The minimum direct gaps of 9 crystals that contain tin were calculated with HSEsol in the unnamed code, and the results are collected in the following table. The calculations were done on structures relaxed beforehand with a separate method, r2SCAN. The mean atomic mass is fixed by the formula, so it is not among the calculated results.

| crystal | structure | minimum direct gap (eV) | mean atomic mass (u) |
|---|---|---|---|
| Cu2ZnSnS4 | I-4 | 1.233 | 54.9 |
| ZnSnP2 | P-4m2 | 1.288 | 61.5 |
| Si2SnO6 | C222 | 5.151 | 30.1 |
| Zn4SiSnO8 | F-43m | 3.222 | 38.3 |
| SnS2 | Fd-3m | 2.103 | 60.9 |
| Si3Sn9O16 | C222 | 1.951 | 50.3 |
| SrAl2SnO6 | I-42m | 2.378 | 35.6 |
| Sn4TeSe2S5 | Cm | 0.684 | 76.7 |
| KSn2BiO6 | Fm-3m | 2.446 | 58.1 |

As a rule, though not without exceptions, a larger minimum direct gap goes together with a lower mean atomic mass in this table. SnS2 and Cu2ZnSnS4 go against this tendency. SnS2 has the larger minimum direct gap (2.103 eV against 1.233 eV), yet its mean atomic mass is higher: 60.9 u against 54.9 u. Once more the tendency fails for KSn2BiO6 and Si3Sn9O16. Of the two, KSn2BiO6 shows the larger minimum direct gap, 2.446 eV against 1.951 eV, but KSn2BiO6's mean atomic mass of 58.1 u is higher than the value of 50.3 u obtained for Si3Sn9O16. For the 3 crystals that contain silicon, the minimum direct gap averages 3.441 eV, whereas the remaining crystals have a mean of 1.689 eV. The minimum direct gap is largest for Si2SnO6, at 5.151 eV, and smallest for Sn4TeSe2S5, at 0.684 eV.